For 10 nitrogen vacancies, we calculated the outward shift of the neighbours and maximum gap near the Fermi level with r2SCAN+rVV10, using the unnamed code, and the results are collected in the table below.

| crystal | crystal structure | defect | mean outward shift of neighbours (Å) | max. gap near the Fermi level (eV) |
|---|---|---|---|---|
| Sc3Al3GaIn4BN12 | P3 | N vacancy (site 1 of 8), cell of 23 atoms | 0.50 | 0.763 |
| Y3Sc4InN8 | Pmmm | N vacancy (next to 4 Sc and 2 Y), cell of 31 atoms | 0.08 | 0.361 |
| ScAlN2 | P4/mmm | N vacancy (next to 4 Al and 2 Sc), cell of 63 atoms | 0.08 | 0.727 |
| YScInN3 | I4mm | N vacancy (next to 1 In, 4 Sc and 1 Y), cell of 29 atoms | 0.05 | 0.873 |
| BN | zinc blende | N vacancy, cell of 31 atoms | 0.05 | 3.635 |
| Ga3In2N5 | R3m | N vacancy (site 5 of 5), cell of 29 atoms | 0.02 | 0.902 |
| Ge2SiN4 | R3m | N vacancy (site 3 of 4), cell of 27 atoms | 0.01 | 1.188 |
| AlIn3N4 | P-43m | N vacancy, cell of 31 atoms | 0.00 | 1.712 |
| ScAl3Ga2N6 | Cm | N vacancy (site 3 of 6), cell of 35 atoms | -0.02 | 1.506 |
| Si3N4 | P6_3/m | N vacancy (site 2 of 2), cell of 41 atoms | -0.08 | 2.632 |

- Of all the entries, the N vacancy in Sc3Al3GaIn4BN12 reaches the largest outward shift of the neighbours, 0.50 Å, whereas the N vacancy in Si3N4 shows the smallest, -0.08 Å.
- In general, the outward shift of the neighbours is smaller where the maximum gap near the Fermi level is larger, although the trend is not strict.
- Compare the N vacancy in BN with the N vacancy in ScAl3Ga2N6. The maximum gap near the Fermi level is larger for the N vacancy in BN (3.635 eV against 1.506 eV), but the outward shift of the neighbours of the N vacancy in BN is larger (0.05 Å against -0.02 Å).
- The 3 crystals that contain gallium have a mean outward shift of the neighbours of 0.17 Å, while the others average 0.03 Å.